This exercise uses 10 films with (100) faces. Their mean nearest-neighbour distance and surface energy come from calculations with PET-MAD-S 1.6 in UPET.

```
crystal        crystal structure    film  mean nearest-neighbour distance (Å)  surface energy (J/m²)
Sn(100)                     Imma   5.8 Å                               3.0108                  0.285
TaW(100)                    Cmmm   9.7 Å                               2.7008                  3.510
NbW(100)                    Cmmm   8.0 Å                               2.6923                  3.307
WMo(100)                    Cmmm   9.4 Å                               2.6354                  3.835
GaAu(100)                   Pnma  12.4 Å                               2.5896                  0.898
NbWSi4(100)                 C2/m   4.0 Å                               2.5072                  1.931
AgSbS(100)                  Pnma  18.5 Å                               2.4562                  0.237
RuP(100)                    Pnma   5.5 Å                               2.2798                  2.252
LaRhO3(100)                 Pnma   8.6 Å                               2.0801                  1.511
Sc3In2N5(100)               C2/m   4.7 Å                               2.0509                  3.118
```

Of all the crystals, Sn(100) has the largest mean nearest-neighbour distance. It is 3.0108 Å. At the other end stands Sc3In2N5(100), with 2.0509 Å. The surface energy and the mean nearest-neighbour distance show no clear relation in this table.